# Calculated lattice parameter c, mean nearest-neighbour distance and band gap for crystals of space group I-42d that contain tellurium

Below, the lattice parameter c, mean nearest-neighbour distance and band gap are listed for 8 crystals of space group I-42d that contain tellurium. These values were obtained from calculations with r2SCAN+SOC in the unnamed code.

| crystal | c (Å) | mean nearest-neighbour distance (Å) | band gap (eV) |
|---|---|---|---|
| MgHgTe2 | 13.0762 | 2.81 | 1.010 |
| AgInTe2 | 12.8424 | 2.80 | 0.360 |
| YCuTe2 | 12.8257 | 2.71 | 1.291 |
| AlAgTe2 | 12.1051 | 2.68 | 1.528 |
| ScCuTe2 | 12.4927 | 2.66 | 1.121 |
| TlCuTe2 | 12.6285 | 2.66 | 0.000 |
| InCuTe2 | 12.4883 | 2.65 | 0.244 |
| ZnBeTe2 | 11.6895 | 2.51 | 2.096 |

The mean nearest-neighbour distance and the lattice parameter c broadly rise together: the crystals with a larger mean nearest-neighbour distance mostly have a larger lattice parameter c. This does not hold for AlAgTe2 and ScCuTe2. The mean nearest-neighbour distance of AlAgTe2 is larger (2.68 Å against 2.66 Å), but its lattice parameter c is smaller, at 12.1051 Å against 12.4927 Å. The lattice parameter c ranges from 11.6895 Å for ZnBeTe2 to 13.0762 Å for MgHgTe2.